For 12 crystals that contain carbon, the volume per atom, density and formation energy given below were calculated with MACE-MPA-0+D3(BJ) using MACE.

| crystal | structure | volume per atom (Å³) | density (g/cm³) | formation energy (eV/atom) |
|---|---|---|---|---|
| CO2 | P3_121 | 7.3 | 3.34 | -0.948 |
| CO2 | I-42d | 7.9 | 3.09 | -1.114 |
| SiC | R3m | 10.3 | 3.22 | -0.323 |
| Si2SnCO8 | Imm2 | 10.4 | 4.21 | -1.921 |
| NaLiCO3 | C2/m | 10.8 | 2.30 | -1.917 |
| Si2CO6 | C222 | 11.7 | 2.59 | -2.243 |
| SiGe3C2O4 | C2 | 12.4 | 4.47 | -1.008 |
| HfSiC2 | Cm | 13.0 | 7.35 | -0.027 |
| HfSiC2 | R3m | 13.1 | 7.29 | 0.078 |
| NbGaC2 | P6_3mc | 13.2 | 5.85 | 0.409 |
| NaAg3C2O6 | P-3m1 | 13.6 | 4.76 | -1.088 |
| Si2SnCO8 | P3 | 15.0 | 2.90 | -2.118 |

HfSiC2 (Cm) has the highest density in the table, at 7.35 g/cm³, and NaLiCO3 the lowest, at 2.30 g/cm³. In most cases the density is higher where the formation energy is higher. Although the formation energy of SiC is higher than that of NaAg3C2O6 (-0.323 eV/atom against -1.088 eV/atom), its density is lower (3.22 g/cm³ against 4.76 g/cm³). A second deviation occurs between CO2 (I-42d) and Si2SnCO8 (Imm2), where the higher formation energy belongs to CO2 (I-42d) (-1.114 eV/atom against -1.921 eV/atom) but the density of CO2 (I-42d), 3.09 g/cm³, is lower than that of Si2SnCO8 (Imm2), 4.21 g/cm³. Such calculations leave open whether every one of these crystals can be made, and some are known only on paper.